Calculated effective hole mass, effective electron mass and minimum direct gap of crystals that contain germanium

For 7 crystals that contain germanium, the effective hole mass, effective electron mass and minimum direct gap were calculated with LAK in VASP, and the results are collected in the table.

```
crystal                     hole mass (mₑ)  electron mass (mₑ)  minimum direct gap (eV)
YTaGe2O8 (I-4m2)                      2.77                1.87                    4.433
Si4GeSn (P3m1)                        0.19                0.31                    0.790
HfSi2GeO8 (Immm)                      1.56                0.39                    3.337
CsGeBr3 (cubic perovskite)            0.09                0.15                    0.985
Cs4GePb3Br12 (Im-3m)                  0.18                0.24                    2.021
Hf2SiGeO8 (Imm2)                      1.75                0.45                    3.340
Zr3GeO8 (Pmmm)                        2.20                0.39                    2.000
```

There is a tendency for a larger effective electron mass to go with a larger effective hole mass. Hf2SiGeO8 and Zr3GeO8 go against this tendency. The effective electron mass of Hf2SiGeO8 is larger (0.45 mₑ against 0.39 mₑ), while its effective hole mass is smaller: 1.75 mₑ against 2.20 mₑ. A mean effective hole mass of 2.07 mₑ is found for the 4 crystals that contain oxygen, against 0.15 mₑ for all other entries. The effective hole mass ranges from 0.09 mₑ for CsGeBr3 to 2.77 mₑ for YTaGe2O8. These calculations say nothing about whether each crystal can be made, and some of the crystals exist only on paper.